Bulk modulus and volume per atom in crystals that contain oxygen, computed values

The table lists 14 crystals that contain oxygen. For each one it gives the bulk modulus and volume per atom. All values were calculated with rigid-ion Morse in LAMMPS.

\begin{tabular}{lrr}
\hline
crystal & bulk modulus (GPa) & volume per atom (Å³) \\
\hline
SrCaGe2O6 (Pmma) & 207.4 & 10.87 \\
NiO (rock salt) & 193.4 & 9.19 \\
Si3Ge2O10 (Imm2) & 64.5 & 23.81 \\
BaSrTiSnO6 (F-43m) & 159.9 & 13.08 \\
SiSn3O8 (C2/m) & 233.1 & 10.99 \\
MgGeO3 (Pnma) & 219.3 & 9.39 \\
MgAl2O4 (R3m) & 213.5 & 9.28 \\
MgO (Pm-3n) & 93.8 & 15.01 \\
ZnO (P4\_2/mnm) & 137.6 & 12.15 \\
SiGe2SnO8 (C2/m) & 266.7 & 9.73 \\
BaSrZr2O6 (Pmma) & 180.8 & 14.55 \\
Ca3ZrTi2O9 (P4/mmm) & 179.4 & 12.41 \\
Mg4SiGeO8 (I-4) & 112.9 & 12.01 \\
ZrSiGe2O8 (Cmm2) & 283.4 & 9.95 \\
\hline
\end{tabular}

The volume per atom is largest for Si3Ge2O10 (23.81 Å³) and smallest for NiO (9.19 Å³). Crystals with a larger volume per atom tend to have a lower bulk modulus. The trend is not strict. For SiSn3O8 the volume per atom is 10.99 Å³, for NiO it is 9.19 Å³. So SiSn3O8 has the larger volume per atom. But the bulk modulus of SiSn3O8 (233.1 GPa) is higher than that of NiO (193.4 GPa).